## Bulk modulus and volume per atom of crystals of space group P2/m

Below, bulk modulus and volume per atom for 10 crystals of space group P2/m. All of it was calculated in UPET 0.3.1 at the PET-MAD-S 1.6+D3(BJ) level.

| crystal | bulk modulus (GPa) | volume per atom (Å³) |
|---|---|---|
| Sb2TeSeS | 36 | 27.86 |
| AsPTe3 | 36 | 26.85 |
| SnSeS | 37 | 24.49 |
| Zr3HfSn4S16 | 45 | 23.23 |
| Hf3TiS8 | 39 | 21.50 |
| ScAg2BiS4 | 73 | 20.54 |
| ScAg2SbS4 | 72 | 20.00 |
| ScAg2AsS4 | 78 | 18.97 |
| ZrSi3O8 | 271 | 8.91 |
| HfSi3O8 | 278 | 8.84 |

Crystals with a higher bulk modulus tend to have a smaller volume per atom, though not in every case. Compare Zr3HfSn4S16 and Hf3TiS8. The bulk modulus of Zr3HfSn4S16 is higher (45 GPa against 39 GPa), but its volume per atom is larger (23.23 Å³ against 21.50 Å³). ScAg2AsS4 18.97 Å³, ScAg2SbS4 20.00 Å³, ScAg2BiS4 20.54 Å³: going down the group, the volume per atom rises at every step.